For 12 crystals that contain nitrogen we computed the band gap and effective electron mass at the WC level in GPAW. The results are given in the following table. All calculations start from structures relaxed with PBEsol. The mean atomic mass needs no calculation of this kind, since the formula fixes it.

| crystal | band gap (eV) | mean atomic mass (u) | electron mass (mₑ) |
|---|---|---|---|
| ScZnAlSnN4 (Pm) | 0.78 | 39.0 | 0.2 |
| Al2GaInN4 (P-42m) | 1.92 | 36.8 | 0.2 |
| ScGaN2 (P3m1) | 2.18 | 35.7 | 0.2 |
| Be2CdN2 (P-3m1) | 1.28 | 31.7 | 0.2 |
| SiGe5N8 (I-4) | 2.26 | 35.9 | 0.3 |
| SiGeSnN4 (Cm) | 1.09 | 39.4 | 0.3 |
| ZnBe2N2 (P-3m1) | 3.24 | 22.3 | 0.3 |
| Si3Ge3N8 (C2) | 2.95 | 29.6 | 0.4 |
| ScInN2 (P-3m1) | 0.65 | 46.9 | 0.4 |
| InPN2O (Cm) | 2.31 | 38.0 | 0.4 |
| Si4GeSnN8 (Pm) | 2.75 | 29.7 | 0.5 |
| Si2N2O (Cmc2_1) | 5.02 | 20.0 | 0.5 |

Crystals with a larger band gap tend to have a lower mean atomic mass, though not in every case. The trend does not hold for InPN2O and Be2CdN2. The band gap is 2.31 eV for InPN2O and 1.28 eV for Be2CdN2, while the mean atomic mass is 38.0 u for InPN2O, which is higher than the 31.7 u of Be2CdN2. Of all the crystals listed, Si2N2O has the largest band gap at 5.02 eV, while ScInN2 has the smallest at 0.65 eV. Among the 3 crystals that contain scandium, the mean band gap comes to 1.20 eV. The other crystals reach a mean of 2.54 eV.